### Calculated effective electron mass and minimum direct gap of crystals of space group Pm

The following table gives the effective electron mass and minimum direct gap of 15 crystals of space group Pm, as calculated with r2SCAN in VASP. Before these calculations, the structures were relaxed with PBE. The mean atomic mass given in the table was not a result of the calculations but followed directly from the chemical formula.

| crystal | electron mass (mₑ) | minimum direct gap (eV) | mean atomic mass (u) |
|---|---|---|---|
| Mg3Zn5Te8 | 0.16 | 1.96 | 88.79 |
| Cd4Te2SeS | 0.10 | 0.55 | 101.98 |
| La2YScO6 | 0.69 | 3.95 | 50.77 |
| TaNb2VO10 | 2.39 | 1.97 | 41.26 |
| LuYAl2O6 | 0.40 | 4.51 | 41.38 |
| ZnCd3Se2S2 | 0.13 | 1.09 | 78.08 |
| HfSn2N4 | 0.23 | 1.00 | 67.42 |
| AlIn5As4P2 | 0.04 | 0.43 | 80.23 |
| LuYSc2O6 | 0.91 | 3.78 | 44.98 |
| La2LuAlO6 | 0.53 | 3.99 | 57.58 |
| TiSnPb2O6 | 0.61 | 2.44 | 67.70 |
| Si2Ge3SnN8 | 0.30 | 2.56 | 36.06 |
| Sn2TeS | 0.19 | 0.75 | 99.27 |
| SiGeSnN4 | 0.27 | 1.95 | 39.35 |
| Ge3Sn3N8 | 0.16 | 0.93 | 49.01 |

On the whole, the minimum direct gap increased with the effective electron mass, so that crystals with a larger effective electron mass mostly had a larger minimum direct gap. A comparison of TaNb2VO10 and LuYAl2O6 gave a contrary result: TaNb2VO10 had a larger effective electron mass (2.39 mₑ, against 0.40 mₑ for LuYAl2O6), but its minimum direct gap was smaller (1.97 eV, against 4.51 eV). Of the crystals in the table, LuYAl2O6 had the largest minimum direct gap, at 4.51 eV, and AlIn5As4P2 the smallest, at 0.43 eV.